Properties of crystals that contain hafnium: shear modulus, elastic constant C11 and elastic constant C12

Listed here are 10 crystals that contain hafnium with their shear modulus, elastic constant C11 and elastic constant C12. The values were calculated with MACE-MPA-0, using MACE. The mean atomic mass requires no calculation beyond the formula itself.

```
crystal        structure  shear modulus (GPa)  C11 (GPa)  mean atomic mass (u)  C12 (GPa)
Sc3HfN4            Pm-3m                  176        446                 46.17      111.2
Sr2HfMnO6         P4/mmm                   95        306                 50.47       74.7
Ba2HfTiO6          Fm-3m                   97        282                 59.70      102.1
HfSO               P2_13                   60        219                 75.52       94.2
HfVC                P3m1                   63        277                 80.48       75.8
ZrHf2CN2          I4/mmm                  166        484                 81.37      173.2
ZrHf4N5             R-3m                  128        439                 87.52      181.2
HfC          zinc blende                   48        187                 95.25      124.1
Hf3W2N5             R-3m                   95        435                 97.32      236.3
Hf4CoIr3Sb4        P-43m                   70        265                153.05      110.3
```

At one end of the range stands ZrHf2CN2, with an elastic constant C11 of 484 GPa. At the other stands HfC, with 187 GPa. Crystals with a higher shear modulus tend to have a higher elastic constant C11 as well, although the relation is not strict. One exception is Ba2HfTiO6: its shear modulus of 97 GPa is higher than the 95 GPa of Hf3W2N5, but its elastic constant C11, 282 GPa, is lower than that of Hf3W2N5, 435 GPa.